**Density, formation energy and mean nearest-neighbour distance for a set of crystals of space group C2/m that contain nitrogen**

Each row is one of 10 crystals of space group C2/m that contain nitrogen. The columns give the density, formation energy and mean nearest-neighbour distance. These were calculated in SIESTA 5.4.2 with LDA.

| crystal | density (g/cm³) | formation energy (eV/atom) | mean nearest-neighbour distance (Å) |
|---|---|---|---|
| B3PN2 | 2.43 | -0.819 | 1.510 |
| ScB3N4 | 3.30 | -1.549 | 1.526 |
| B3AsN2 | 3.89 | -0.780 | 1.568 |
| B3SbN2 | 4.55 | -0.604 | 1.610 |
| Zr2Si3GeN8 | 5.20 | -1.275 | 1.872 |
| Ti4CN3 | 5.49 | -2.121 | 2.094 |
| Al2InN3 | 6.01 | -1.083 | 2.067 |
| ZrTiN2 | 6.61 | -2.351 | 2.136 |
| ZrHfN2 | 10.84 | -2.426 | 2.226 |
| Hf3CN2 | 13.91 | -2.020 | 2.241 |

Crystals with a larger mean nearest-neighbour distance mostly have a lower formation energy. B3SbN2 is an exception. Its mean nearest-neighbour distance is larger than that of B3PN2 (1.610 Å against 1.510 Å). But its formation energy is higher: -0.604 eV/atom against -0.819 eV/atom. LDA usually gives volumes slightly smaller than measured. So its densities are slightly too high.